Calculated formation energies for crystals that contain selenium

We calculated the formation energies of 10 crystals that contain selenium with PBE+D3(BJ) in GPAW. The table gives the values. The mean atomic mass was derived from the formula of each crystal rather than calculated.

```
crystal	mean atomic mass (u)	formation energy (eV/atom)
ZrTiTeSe3 (Pm)	83.9	-1.105
TiSn3SeS7 (P3m1)	58.9	-0.717
Bi2AsSe3 (P3m1)	121.6	-0.254
Bi3Sb3Te5Se4 (Cm)	129.7	-0.223
GaIn3Se3S (Pm)	85.4	-0.524
Sb4Te4SeS (Cm)	110.8	-0.167
Zr4TeSe6S (Pm)	83.2	-1.187
InBi2SbTe4Se2 (Cm)	132.3	-0.251
Hf3SeS5 (Cm)	86.1	-1.641
TiWSe4 (Pmma)	91.3	-0.723
```

A higher mean atomic mass tended to go with a higher formation energy in this set. Against this tendency, Hf3SeS5 had a higher mean atomic mass than TiSn3SeS7 (86.1 u against 58.9 u) but a formation energy that was lower (-1.641 eV/atom against -0.717 eV/atom).

Likewise, Sb4Te4SeS had a formation energy of -0.167 eV/atom while InBi2SbTe4Se2 had one of -0.251 eV/atom, which was lower, even though InBi2SbTe4Se2 had the higher mean atomic mass (132.3 u against 110.8 u). Of the crystals in the table, Sb4Te4SeS had the highest formation energy, at -0.167 eV/atom, and Hf3SeS5 the lowest formation energy, at -1.641 eV/atom.